### Calculated transverse speed of sound, minimum optical phonon frequency and longitudinal speed of sound of crystals that contain silicon

The following data cover 15 crystals that contain silicon. For each crystal they give the transverse speed of sound, minimum optical phonon frequency and longitudinal speed of sound, calculated with PBEsol in the unnamed plane-wave code.

```
crystal     structure  transverse speed of sound (km/s)  min. optical phonon at Γ (cm⁻¹)  longitudinal speed of sound (km/s)
Si4GeC5           I-4                               6.8                           276.40                                10.9
Ca2SiGeO6       Fm-3m                               5.5                          -191.58                                 9.2
Mo2SiP          P-6m2                               4.2                           203.37                                 7.4
VW2Si6           C2/m                               4.6                           166.69                                 7.4
NbMoSiC         P-6m2                               3.9                           107.82                                 7.2
ZrVSiC         P4/mmm                               4.0                          -209.10                                 7.2
MgSiP2          I-42d                               3.7                           114.74                                 7.2
TiNbSi2          Immm                               3.6                            71.45                                 6.8
SiSn2PbO8        Cmmm                               3.5                            84.66                                 6.6
NbPdSi          P-62m                               3.5                           121.45                                 6.4
ZrHfSi2S8       I-4m2                               3.3                           -55.53                                 6.2
TaMoSi           Fmmm                               3.2                           117.64                                 5.9
WSiGe            Fdd2                               3.0                           127.73                                 5.6
Ni2Pd2SiGe       P4mm                               2.7                           115.58                                 5.6
LiCdAgSiS4        I-4                               2.2                            47.18                                 4.6
```

Where the transverse speed of sound is higher, the longitudinal speed of sound is usually higher as well. Si4GeC5 shows the highest longitudinal speed of sound in the table, with 10.9 km/s. LiCdAgSiS4 lies at the other end, with 4.6 km/s. The mean longitudinal speed of sound is 8.4 km/s over the 3 crystals that contain carbon. Over all other crystals it is 6.6 km/s.

A structure with an imaginary phonon frequency is not stable in its present form. In the table, such frequencies appear as negative values.